### Computed formation energy and transverse speed of sound for a set of crystals that contain selenium

Calculations with PBEsol in VASP give the formation energy and transverse speed of sound of the 9 crystals that contain selenium listed below.

```
crystal   structure  formation energy (eV/atom)  transverse speed of sound (km/s)
Ca3SnSe4      Pm-3m                       -1.65                             2.645
SeO3           R-3c                       -0.32                             4.787
Ge3Te2Se     I4/mmm                       -0.12                             2.682
LiAsSe2        C2/m                       -0.55                             1.977
Pb3SeS2        Immm                       -0.54                             1.992
ZrHfSeO3       Pmm2                       -2.84                             2.080
La3YSe4       Pm-3m                       -1.96                             2.298
MgZnTeSe       Pmm2                       -0.74                             1.988
MgHfSe3         R-3                       -1.24                             2.153
```

Knowing the formation energy of a crystal here says little about its transverse speed of sound.